Point defects in crystals that contain oxygen: maximum atomic spin moment and maximum gap near the Fermi level

The following 8 point defects in crystals that contain oxygen are listed with their maximum atomic spin moment and maximum gap near the Fermi level, as calculated in SIESTA with PBEsol+D3. The calculations use structures relaxed earlier with PBE.

```
crystal     crystal structure                                      defect  max. spin moment of an atom (μB)  max. gap near the Fermi level (eV)
GeO2                 P4_32_12                Ge vacancy, cell of 23 atoms                               1.0                               1.278
Al3GaO6                    Cm  Al vacancy (site 3 of 3), cell of 29 atoms                               0.6                               3.561
Ca4Al6SO12              I-43m                Al vacancy, cell of 45 atoms                               0.6                               3.418
SnSiO4                P-42_1m                Sn vacancy, cell of 23 atoms                               0.5                               1.501
MgZn3O4                 Pm-3m            F interstitial, cell of 33 atoms                               0.5                               0.860
Al3BiO6                    R3                  Sn-doped, cell of 40 atoms                               0.3                               1.411
Mg3ZnO4                  Cmmm  Mg vacancy (site 1 of 2), cell of 31 atoms                               0.2                               3.096
K3CO3F                   R-3c                 F vacancy, cell of 31 atoms                               0.1                               2.568
```

The largest maximum atomic spin moment belongs to the Ge vacancy in GeO2, at 1.0 μB. The smallest belongs to the F vacancy in K3CO3F, at 0.1 μB. For these crystals, maximum gap near the Fermi level and maximum atomic spin moment are not related in any evident way.